**Densities for a set of crystals that contain oxygen**

The densities given here for 8 crystals that contain oxygen are calculated values (SCAN, VASP 6.6.1). Mean atomic masses were computed from the formula of each crystal and are not results of the calculations.

```
crystal                    density (g/cm³)  mean atomic mass (u)
CoO (rock salt)                        6.7                  37.5
MgO (WC type)                          3.5                  20.2
Al2O3 (P-3m1)                          2.9                  20.4
SnO (Pmn2_1)                           5.6                  67.4
FeO (rock salt)                        6.2                  35.9
BPO4 (I-4)                             2.8                  17.6
KNbO3 (cubic perovskite)               4.7                  36.0
FePbO3 (cubic perovskite)              9.0                  62.2
```

The highest density in the table is found for FePbO3, with 9.0 g/cm³. The lowest density is that of BPO4, with 2.8 g/cm³. In general, the mean atomic mass is higher where the density is higher. Although the density of CoO (6.7 g/cm³) is higher than that of SnO (5.6 g/cm³), the mean atomic mass of CoO (37.5 u) is lower than that of SnO (67.4 u). The lower density of SnO relative to CoO despite its heavier atoms is explained by the volume per atom: 19.9 Å³ for SnO and 9.3 Å³ for CoO.